Using the unnamed code with PBE, we calculated the maximum zone-centre phonon frequency without LO shift and mean nearest-neighbour distance of 15 crystals that contain sulfur. The table summarises these values.

```
crystal,"max. phonon at Γ, no LO shift (cm⁻¹)",mean nearest-neighbour distance (Å)
Li4GeCS6 (Cm),932.25,2.10
Li6WSnS8 (P-42m),472.05,2.38
PdS2 (Pa-3),437.44,2.21
YNbS2O2 (P-4m2),433.36,2.33
CuInS2 (P6_3/mmc),424.78,2.27
ZrHfS4 (P-4m2),367.13,2.54
LiIn2CuS4 (I-4),364.80,2.39
LiInS2 (Pna2_1),360.72,2.47
CeSO (half-Heusler),309.15,2.64
Hg3S2Cl2 (I2_13),299.33,2.58
CaMnS2 (I4_1/amd),280.33,2.67
NiS (NiAs type),273.38,2.38
In4Se3S3 (R32),267.67,2.66
CdPbTeS (R3m),168.27,2.93
Sn2SeS (P4/mmm),91.58,2.98
```

Among these crystals, Li4GeCS6 has the highest maximum zone-centre phonon frequency without LO shift, at 932.25 cm⁻¹, and Sn2SeS the lowest maximum zone-centre phonon frequency without LO shift, at 91.58 cm⁻¹. Crystals with a larger mean nearest-neighbour distance mostly have a lower maximum zone-centre phonon frequency without LO shift, although this is a tendency rather than a strict rule.

Compare ZrHfS4 with NiS. Although the mean nearest-neighbour distance of ZrHfS4 (2.54 Å) is larger than that of NiS (2.38 Å), the maximum zone-centre phonon frequency without LO shift of ZrHfS4 (367.13 cm⁻¹) is higher than that of NiS (273.38 cm⁻¹). The mean maximum zone-centre phonon frequency without LO shift is 532.46 cm⁻¹ among the 4 crystals that contain lithium and 304.77 cm⁻¹ among the rest.